**Crystals that contain zinc and their elastic constant C11, Debye temperature, longitudinal speed of sound and mean nearest-neighbour distance**

The table contains 10 crystals that contain zinc. For each crystal it shows the elastic constant C11, Debye temperature, longitudinal speed of sound and mean nearest-neighbour distance, calculated with rigid-ion Morse in LAMMPS 22 Jul 2025.

| crystal | structure | C11 (GPa) | elastic Debye temperature (K) | longitudinal speed of sound (km/s) | mean nearest-neighbour distance (Å) |
|---|---|---|---|---|---|
| CaZn3O4 | R-3m | 263.9 | 577.19 | 6.732 | 2.1410 |
| Mg4ZnO5 | I4/m | 305.1 | 768.97 | 8.519 | 2.1000 |
| Nd2TiZnO6 | P4/mmm | 287.6 | 509.11 | 6.257 | 2.0636 |
| Sc2ZnO4 | R3m | 276.9 | 524.58 | 7.578 | 2.0218 |
| Mg3ZnSn2O8 | R-3m | 249.6 | 456.65 | 6.452 | 1.9720 |
| MgZnO2 | P-4m2 | 203.3 | 415.38 | 6.519 | 1.9706 |
| MgZn2O3 | P3m1 | 210.3 | 400.99 | 6.273 | 1.9655 |
| Zn5CoO6 | P3m1 | 205.5 | 381.43 | 5.851 | 1.9643 |
| CaZnFe4O8 | R3m | 278.2 | 537.18 | 7.304 | 1.9574 |
| Zn4SiGeO8 | P3m1 | 140.0 | 395.38 | 5.505 | 1.7671 |

CaZn3O4 has the largest mean nearest-neighbour distance, 2.1410 Å. Zn4SiGeO8 has the smallest, 1.7671 Å. When the crystals are compared by Debye temperature, those with a higher Debye temperature mostly also have a larger mean nearest-neighbour distance. The tendency does not hold for CaZnFe4O8 and Mg3ZnSn2O8. For CaZnFe4O8, the Debye temperature is 537.18 K and the mean nearest-neighbour distance is 1.9574 Å. For Mg3ZnSn2O8, they are 456.65 K and 1.9720 Å. So CaZnFe4O8 has the higher Debye temperature but the smaller mean nearest-neighbour distance.